# Films that contain sulfur: mean nearest-neighbour distance, ionisation energy and electron affinity

The table holds calculated mean nearest-neighbour distance, ionisation energy and electron affinity. It covers 9 films that contain sulfur. The method is r2SCAN, and the program is VASP 6.6.1.

\begin{tabular}{lrrrrr}
\hline
crystal & crystal structure & film & mean nearest-neighbour distance (Å) & ionisation energy (eV) & electron affinity (eV) \\
\hline
CaSO4(001) & Cmcm & 3.5 Å & 1.63 & 7.16 & 1.53 \\
K4HfCS6(010) & Imm2 & 5.7 Å & 2.38 & 4.16 & 1.96 \\
TlBS3(010) & P2\_1/c & 5.9 Å & 2.15 & 4.91 & 2.42 \\
CuAgS(010) & Pnma & 4.0 Å & 2.24 & 5.45 & 2.85 \\
MgZnSeS(11-20) & P3m1 & 8.0 Å & 2.37 & 6.37 & 3.18 \\
Cu2S(001) & P4\_32\_12 & 7.8 Å & 2.21 & 4.69 & 3.48 \\
Zn2CdS3(100) & Cmc2\_1 & 11.9 Å & 2.32 & 6.52 & 3.80 \\
Cd2SeS(11-20) & P3m1 & 6.3 Å & 2.53 & 6.18 & 3.91 \\
Pb2TeS(11-20) & R-3m & 6.7 Å & 2.93 & 4.46 & 4.39 \\
\hline
\end{tabular}

Crystals with a larger mean nearest-neighbour distance mostly have a larger electron affinity as well. K4HfCS6(010) and Cu2S(001) run against this tendency. The mean nearest-neighbour distance of K4HfCS6(010) is larger, at 2.38 Å against 2.21 Å. Yet its electron affinity is smaller, at 1.96 eV against 3.48 eV. K4HfCS6(010) and MgZnSeS(11-20) are close in mean nearest-neighbour distance (2.38 Å and 2.37 Å). They are far apart in electron affinity (1.96 eV and 3.18 eV).